## Overview of minimum direct gap, electron affinity and ionisation energy for films with (001) faces

This page gives calculated minimum direct gap, electron affinity and ionisation energy for 6 films with (001) faces. The calculations were done in VASP 6.6.1 at the HSEsol level. We relaxed the structures with LDA first and then ran the calculations on them.

```
crystal        crystal structure                    film  minimum direct gap (eV)  electron affinity (eV)  ionisation energy (eV)
SrS(001)               rock salt                  11.8 Å                      3.3                     1.9                    5.21
FeS2(001)                      –   8 Å, S at the surface                      2.3                     3.8                    6.04
Fe3Se2S4(001)                  –  8 Å, Se at the surface                      2.0                     4.0                    5.84
Fe3Te2S4(001)                  –  8 Å, Te at the surface                      1.6                     4.0                    5.32
Hf3TiO8(001)                Immm                  10.0 Å                      3.3                     4.8                    7.96
TaNO(001)                 P2_1/c                   7.6 Å                      2.9                     4.8                    7.72
```

The ionisation energy ranges from 5.21 eV for SrS(001) up to 7.96 eV for Hf3TiO8(001). On the whole, the electron affinity and the ionisation energy go up together: a larger electron affinity tends to come with a higher ionisation energy. The trend breaks for Fe3Te2S4(001) and FeS2(001). Fe3Te2S4(001) has an electron affinity of 4.0 eV and FeS2(001) one of 3.8 eV, yet the ionisation energy is 5.32 eV for Fe3Te2S4(001) and 6.04 eV for FeS2(001), so lower for Fe3Te2S4(001). Crystals that contain iron (3 of them) have a mean ionisation energy of 5.73 eV, compared with 6.96 eV for the others.